Below are 6 sheets that contain selenium. We calculated their ionisation energy and minimum direct gap with HSE06, using VASP. Structure relaxation was a separate step. It used another method, PBE+D3(BJ).

| crystal | form | ionisation energy (eV) | minimum direct gap (eV) |
|---|---|---|---|
| Bi2Se3 | parallel, Se over a deeper Se | 5.880 | 0.95 |
| PtSe2 | parallel, Se over Se | 5.793 | 1.57 |
| TiSe2 | parallel, Se over Se | 6.488 | 1.61 |
| ZrSe2 | 5 layers | 5.966 | 1.79 |
| MoSe2 | 2 layers | 5.471 | 2.09 |
| HfSe2 | 2 layers | 5.947 | 2.20 |

Knowing the ionisation energy of a crystal in this table does not help you guess its minimum direct gap. The minimum direct gap spans from 0.95 eV for Bi2Se3 to 2.20 eV for HfSe2.